### Crystals with the fluorite structure that contain oxygen: calculated shear modulus, density, lattice parameter a and elastic constant C11

Using LDA within VASP 6.6.1, we calculated the shear modulus, density, lattice parameter a and elastic constant C11 of 6 crystals with the fluorite structure that contain oxygen. The results are collected in the table.

```
crystal  shear modulus (GPa)  density (g/cm³)   a (Å)  C11 (GPa)
CeO2                    87.5             7.41  5.3629      374.7
SnO2                    70.8             7.78  5.0480      538.8
ZrO2                   117.0             6.42  5.0326      573.5
HfO2                   127.6            11.29  4.9849      624.4
VO2                    121.4             5.46  4.6555      639.9
TiO2                    92.5             4.97  4.7421      664.7
```

- Among the crystals considered, HfO2 has the highest shear modulus (127.6 GPa), while SnO2 has the lowest (70.8 GPa).
- The lattice parameter a generally runs counter to the shear modulus, being smaller in crystals whose shear modulus is higher.
- A counterexample is given by CeO2 and SnO2. With a shear modulus of 87.5 GPa, CeO2 exceeds SnO2 (70.8 GPa) in this respect, but its lattice parameter a, 5.3629 Å, is larger than the 5.0480 Å found for SnO2.
- Substitution down a single group, as in TiO2 92.5 GPa, ZrO2 117.0 GPa, HfO2 127.6 GPa, raises the shear modulus at each step.

With LDA, calculated volumes generally fall below measured ones by a small margin, and the densities are accordingly somewhat high.